# Results for crystals of four elements: effective hole mass, band gap and effective electron mass

This table holds calculated effective hole mass, band gap and effective electron mass for 8 crystals of four elements, obtained with WC in FLEUR. The geometries used here came from an earlier relaxation with PBE. The mean atomic mass needed no calculation beyond the formula.

| crystal | structure | hole mass (mₑ) | band gap (eV) | electron mass (mₑ) | mean atomic mass (u) |
|---|---|---|---|---|---|
| Sr2ZrHfO6 | I4/m | 2.41 | 3.79 | 0.7 | 54 |
| BaNbSbO6 | P312 | 2.09 | 2.38 | 0.6 | 50 |
| Al2GaInN4 | P3m1 | 0.61 | 1.01 | 0.2 | 37 |
| Li4Zn4AsP3 | P-43m | 0.18 | 0.94 | 0.2 | 38 |
| YScAl2N4 | Pmm2 | 0.44 | 0.78 | 0.4 | 30 |
| Li4Zn4As3P | P-43m | 0.12 | 0.62 | 0.1 | 45 |
| Al2BAs2P | Imm2 | 0.25 | 0.49 | 0.3 | 41 |
| YScAlN3 | P3m1 | 0.42 | 0.31 | 0.3 | 34 |

As a tendency, crystals with a larger effective hole mass also showed a larger effective electron mass. This did not hold for Al2GaInN4 and Al2BAs2P. Al2GaInN4 had a larger effective hole mass (0.61 mₑ, against 0.25 mₑ for Al2BAs2P), and yet its effective electron mass was smaller: 0.2 mₑ against 0.3 mₑ. The mean effective electron mass was 0.2 mₑ for the 3 crystals that contain phosphorus, against 0.4 mₑ for the rest.

These calculations did not show whether all of these crystals can be made, and some exist only on paper.